## Substitution energy and distance to the site's neighbours for antimony-doped crystals that contain germanium

The table lists 8 antimony-doped crystals that contain germanium. For each, it gives the substitution energy and distance to the site's neighbours. The values were calculated with SevenNet-0 in SevenNet 0.13.0.

| crystal | crystal structure | defect | substitution energy (eV) | mean distance to neighbours (Å) |
|---|---|---|---|---|
| Ge | P6_3/mmc | Sb-doped, cell of 32 atoms | 0.3 | 2.6538 |
| Si2GeN4 | Pm | Sb-doped, cell of 28 atoms | 2.7 | 1.9910 |
| GePb | zinc blende | Sb-doped, cell of 32 atoms | -0.4 | 2.9917 |
| SiGe | zinc blende | Sb-doped, cell of 32 atoms | 0.3 | 2.6235 |
| Ti9WGe6 | Amm2 | Sb-doped, cell of 32 atoms | 0.8 | 2.8415 |
| SiGe3 | P3m1 | Sb-doped, cell of 36 atoms | 0.3 | 2.6194 |
| Si7Ge | P-43m | Sb-doped, cell of 32 atoms | 0.4 | 2.5735 |
| GeO2 | P4_2/mnm | Sb-doped, cell of 24 atoms | 1.6 | 2.0117 |

Sb-doped GePb had the largest distance to the site's neighbours in the table, 2.9917 Å. Sb-doped Si2GeN4 had the smallest, 1.9910 Å. A higher substitution energy generally went with a smaller distance to the site's neighbours. This was a tendency, not a strict rule. An exception appeared with Sb-doped Ti9WGe6. Its substitution energy of 0.8 eV exceeded the 0.3 eV of Sb-doped SiGe3. Its distance to the site's neighbours of 2.8415 Å was nonetheless larger than that of Sb-doped SiGe3, which was 2.6194 Å. All defects were neutral. Atoms were exchanged with the pure elements to get the energies.